**Crystals of space group C2/c: bulk modulus and density**

This entry covers 9 crystals of space group C2/c. Their bulk modulus and density were calculated with PET-OMAD-S, using UPET.

| crystal | bulk modulus (GPa) | density (g/cm³) |
|---|---|---|
| Hf4CN3 | 256.1 | 13.8 |
| LaTaO4 | 128.6 | 7.6 |
| ScTaO4 | 161.5 | 7.4 |
| LaNbO4 | 116.9 | 5.9 |
| ScBiS2 | 63.0 | 5.5 |
| Al5Cu6 | 107.7 | 5.5 |
| HfSnS4 | 37.5 | 5.0 |
| AlInSe2 | 22.9 | 5.0 |
| SrCa2 | 15.4 | 2.1 |

Crystals with a higher bulk modulus mostly have a higher density as well. The tendency has exceptions. ScTaO4 and LaTaO4 do not fit the tendency. The bulk modulus is 161.5 GPa for ScTaO4 and 128.6 GPa for LaTaO4. The density is 7.4 g/cm³ for ScTaO4 and 7.6 g/cm³ for LaTaO4, so the density of ScTaO4 is lower. Hf4CN3 has the highest bulk modulus in the table, at 256.1 GPa. SrCa2 has the lowest, at 15.4 GPa.